### Computed minimum direct gap, effective electron mass and effective hole mass across crystals that contain magnesium

For 8 crystals that contain magnesium we calculated the minimum direct gap, effective electron mass and effective hole mass with PW91 in GPAW, and the results are in the table below. Before these calculations, all structures were relaxed with PBEsol.

```
crystal     structure  minimum direct gap (eV)  electron mass (mₑ)  hole mass (mₑ)
Mg4ZnCdAs4         Pm                      0.5                0.06           0.329
MgSn3O4            Pm                      1.2                0.93           0.928
NaMgHBr2         P2/m                      4.0                0.38           1.222
MgZnSe2          P3m1                      1.6                0.13           0.341
NaMgHCl2         P2/m                      4.6                0.45           1.820
Mg2SiGeN4        P2_1                      3.7                0.31           1.620
CsMgCl3          R-3m                      5.3                0.42           1.662
NaMgHI2          P2/m                      3.2                0.48           0.733
```

CsMgCl3 comes out with the largest minimum direct gap, at 5.3 eV, while Mg4ZnCdAs4 has the smallest minimum direct gap, at 0.5 eV. There is a rough trend that the minimum direct gap is larger where the effective hole mass is larger.

MgSn3O4 and MgZnSe2 do not follow this. The effective hole mass of MgSn3O4 is larger (0.928 mₑ versus 0.341 mₑ), but its minimum direct gap of 1.2 eV is smaller than the 1.6 eV of MgZnSe2. Replacing one element by the next one down its group lowers the minimum direct gap each time (NaMgHCl2 4.6 eV, NaMgHBr2 4.0 eV, NaMgHI2 3.2 eV). Averaged over the 3 crystals that contain sodium, the minimum direct gap is 3.9 eV. For the rest it is 2.5 eV.